## A table of maximum shift of a host atom and outward shift of the neighbours for indium vacancies

The table below lists the maximum shift of a host atom and outward shift of the neighbours of 8 indium vacancies, all calculated with MACE-MPA-0+D3(BJ) in MACE.

```
crystal     crystal structure                                                                defect  max. shift of a host atom (Å)  mean outward shift of neighbours (Å)
AlInAsP                  P3m1                                          In vacancy, cell of 35 atoms                          0.582                                  -0.4
AlInO3               P6_3/mmc                                          In vacancy, cell of 29 atoms                          0.191                                   0.2
Zn2In2S5                    –                     In vacancy (4-fold site), sheet, cell of 35 atoms                          0.492                                  -0.3
Y2GaInN4                 R-3m                                          In vacancy, cell of 31 atoms                          0.130                                   0.1
AlGaIn2O6                  R3                            In vacancy (site 1 of 2), cell of 39 atoms                          0.292                                   0.1
Al2In3AsP4                R3m                   In vacancy (next to 1 As and 3 P), cell of 29 atoms                          0.438                                  -0.4
GaInTeSe                  R3m  In vacancy, +1% biaxial strain in the (0001) plane, cell of 27 atoms                          0.915                                  -0.6
Al3InN4                  P3m1                                          In vacancy, cell of 31 atoms                          0.206                                   0.0
```

Most of the time, the crystals whose outward shift of the neighbours is larger are the ones whose maximum shift of a host atom is smaller. One case that goes against this is the In vacancy in AlInO3 compared with the In vacancy in Y2GaInN4. With an outward shift of the neighbours of 0.2 Å against 0.1 Å, the In vacancy in AlInO3 has the larger outward shift of the neighbours, but its maximum shift of a host atom of 0.191 Å is larger than the 0.130 Å of the In vacancy in Y2GaInN4. The outward shift of the neighbours ranges from -0.6 Å for the In vacancy in GaInTeSe up to 0.2 Å for the In vacancy in AlInO3.